## Crystals of space group P4_2/mnm: calculated mean nearest-neighbour distance and lattice parameter c

The table below summarises the mean nearest-neighbour distance and lattice parameter c of 7 crystals of space group P4_2/mnm. All values were obtained from rev-vdW-DF2 calculations performed in CP2K.

| crystal | mean nearest-neighbour distance (Å) | c (Å) |
|---|---|---|
| TiO2 | 1.9547 | 2.96 |
| TaO2 | 2.0052 | 2.87 |
| NbO2 | 2.0284 | 2.93 |
| ZnSe | 2.4563 | 4.08 |
| RuO2 | 1.9532 | 3.14 |
| SnO2 | 2.0977 | 3.28 |
| HfO2 | 2.0747 | 3.21 |

The largest mean nearest-neighbour distance in the table belongs to ZnSe (2.4563 Å), and the smallest to RuO2 (1.9532 Å). A larger mean nearest-neighbour distance is, for the most part, accompanied by a larger lattice parameter c. TaO2 and RuO2 run counter to this tendency. The mean nearest-neighbour distance of TaO2 (2.0052 Å) exceeds that of RuO2 (1.9532 Å), whereas the lattice parameter c of TaO2 (2.87 Å) is smaller than that of RuO2 (3.14 Å).